**Table of lattice parameter a, maximum zone-centre phonon frequency without LO shift and minimum optical phonon frequency for crystals of space group P3m1 that contain arsenic**

The following table holds calculated values of the lattice parameter a, maximum zone-centre phonon frequency without LO shift and minimum optical phonon frequency for 10 crystals of space group P3m1 that contain arsenic. The calculations were done with MACE-MPA-0 in MACE 0.3.16.

```
crystal	a (Å)	max. phonon at Γ, no LO shift (cm⁻¹)	min. optical phonon at Γ (cm⁻¹)
GaIn3Sb2As2	4.47	215.19	31
Ga2SbAs	4.23	228.18	51
GaInAsP	4.14	299.15	59
AlGa2As3	4.06	332.50	55
Ga3As2P	4.00	342.94	59
Ga2AsN	3.57	390.52	81
Ga2BAs3	3.87	420.18	58
Al2InAsP2	4.04	429.19	56
Ga6AsN5	3.26	655.59	45
Al6As3P2N	3.85	693.32	50
```

- Where the maximum zone-centre phonon frequency without LO shift is higher, the lattice parameter a is mostly smaller.
- Against this tendency, Al2InAsP2 has a higher maximum zone-centre phonon frequency without LO shift than Ga2AsN (429.19 cm⁻¹ against 390.52 cm⁻¹) and still a larger lattice parameter a (4.04 Å against 3.57 Å).
- The lattice parameter a ranges from 3.26 Å for Ga6AsN5 to 4.47 Å for GaIn3Sb2As2.